The volume per atom and formation energy of 11 crystals that contain strontium are collected here. Each value is the result of a calculation with MACE-MPA-0 in MACE.

| crystal | structure | volume per atom (Å³) | formation energy (eV/atom) |
|---|---|---|---|
| SrCaZr2O6 | P4/mmm | 14.591 | -3.2876 |
| Sr4ZrHf2SnO12 | P2/m | 13.980 | -3.2263 |
| SrLaTi2O6 | I-42m | 12.332 | -3.3610 |
| SrCu2Sb2 | P-4m2 | 25.323 | -0.0698 |
| SrTi2SnO6 | I-42m | 12.285 | -2.8361 |
| Sr3SiS | Imma | 34.426 | -0.9177 |
| Sr2CdPt2 | Immm | 25.452 | -0.7546 |
| SrHfO3 | P4mm | 14.218 | -3.5230 |
| BaSr3Zr2Sn2O12 | I4mm | 14.511 | -2.8482 |
| Ba2Sr2Si5Sn3 | Cm | 28.218 | -0.3679 |
| SrSnS2 | Pmm2 | 27.037 | -1.2829 |

The volume per atom ranges from 12.285 Å³ for SrTi2SnO6 to 34.426 Å³ for Sr3SiS. In most pairs of crystals, the one with the higher formation energy also has the larger volume per atom.

Compare SrCu2Sb2 with Sr3SiS. With -0.0698 eV/atom against -0.9177 eV/atom, SrCu2Sb2 has the higher formation energy. Its volume per atom, however, is smaller, at 25.323 Å³ against 34.426 Å³. Taken as a group, the 6 crystals that contain oxygen have a mean volume per atom of 13.653 Å³. The remaining crystals have a mean of 28.091 Å³.